Films that contain copper: density of states near the Fermi level and work function

For 11 films that contain copper, density of states near the Fermi level and work function were calculated with r2SCAN in the unnamed plane-wave code and are tabulated below. All crystal structures had been relaxed with PBE prior to these calculations.

```
crystal            crystal structure                     film  DOS within 0.2 eV of the Fermi level (states/eV per atom)  work function (eV)
CuO(101)                    P4_2/mmc                    5.1 Å                                                      0.620                5.69
Cu2GeSe3(100)                   Imm2                    6.1 Å                                                      0.374                5.30
Ca3Cu2Cl2O4(101)              I4/mmm                   11.4 Å                                                      0.177                5.15
CuAu4(10-11)                    R-3m                   10.1 Å                                                      0.306                5.02
CuWSi(0001)                        –   9 Å, Cu at the surface                                                      0.671                4.92
Fe6CoCu(010)                       –   8 Å, Cu at the surface                                                      0.637                4.75
CoNi2CuSi4(110)                    –   9 Å, Cu at the surface                                                      0.281                4.70
Al5Cu3Rh2(010)                    Cm                    8.2 Å                                                      0.358                4.65
Al4CuIr(11-20)                  R-3m                    6.2 Å                                                      0.490                4.54
Co2Cu(100)                    I4/mmm                    6.4 Å                                                      0.730                4.38
Al6Cu4Ag2Pt3(001)                  –  13 Å, Ag at the surface                                                      0.295                3.64
```

No clear trend links the work function to the density of states near the Fermi level for these crystals. The work function ranges from 3.64 eV for Al6Cu4Ag2Pt3(001) to 5.69 eV for CuO(101).